Using MACE with MACE-MPA-0, longitudinal speed of sound, Poisson's ratio and shear modulus were calculated for 16 crystals of space group Pm. The table gives the results.

```
crystal      longitudinal speed of sound (km/s)  Poisson's ratio  shear modulus (GPa)
TiNbWN3                                     7.4             0.31               146.80
Ti3PdSi2Ge2                                 5.1             0.35                33.87
TiFe3B4                                     8.0             0.24               139.26
In4Te2SeS                                   2.3             0.25                 9.28
Ti4Ni3PtSi4                                 6.5             0.27                88.93
Mg3CdO4                                     6.1             0.34                35.37
Ni6Pd2Si7Ge                                 6.0             0.31                66.40
Zn6TeSe3S2                                  4.3             0.30                25.00
La2LuYO6                                    4.3             0.33                32.03
Co2NiPtB4                                   6.1             0.39                68.56
ZnCd2HgS4                                   3.8             0.35                16.67
CrCo2NiB4                                   7.8             0.30               120.95
Ni2Pd4Ge2Sn                                 4.4             0.37                39.32
Mg3Hg5O8                                    3.8             0.40                19.11
GaInTeS                                     2.8             0.31                10.28
Mn3Ni3Sn2                                   4.5             0.31                46.45
```

Sorting by longitudinal speed of sound puts the crystals roughly, but not strictly, in order of rising shear modulus. Not every pair fits. Ti3PdSi2Ge2 has 5.1 km/s for the longitudinal speed of sound and Ni2Pd4Ge2Sn has 4.4 km/s, but the shear modulus of Ti3PdSi2Ge2 (33.87 GPa) is lower than that of Ni2Pd4Ge2Sn (39.32 GPa). Compare Mg3CdO4 with Mn3Ni3Sn2 as well. The longitudinal speed of sound of Mg3CdO4 is higher (6.1 km/s vs 4.5 km/s), while the shear modulus of Mg3CdO4 is lower (35.37 GPa vs 46.45 GPa). Mean shear modulus: 109.59 GPa for the 3 crystals that contain boron, 43.81 GPa for all others. Between In4Te2SeS (9.28 GPa) and TiNbWN3 (146.80 GPa) lies the whole spread of shear modulus in this table.